Minimum direct gaps of crystals of space group R-3m that contain sulfur

Values of minimum direct gaps for 8 crystals of space group R-3m that contain sulfur follow. They were calculated with GLLB-SC in GPAW. Before these calculations, each structure was relaxed with PBEsol. Mean atomic masses follow from the formulas, not from the calculations.

\begin{tabular}{lrr}
\hline
crystal & mean atomic mass (u) & minimum direct gap (eV) \\
\hline
BaPbS2 & 102.2 & 3.348 \\
YTlS2 & 89.4 & 3.779 \\
Ba2SO & 80.7 & 4.466 \\
KBiS2 & 78.0 & 3.155 \\
RbYS2 & 59.6 & 5.055 \\
TiSn3S8 & 55.0 & 1.357 \\
Cu2S & 53.1 & 2.673 \\
LiYS2 & 40.0 & 4.567 \\
\hline
\end{tabular}

These entries show no clear dependence of the minimum direct gap on the mean atomic mass. At 5.055 eV, the minimum direct gap of RbYS2 is the largest minimum direct gap in the table. At 1.357 eV, that of TiSn3S8 is the smallest minimum direct gap.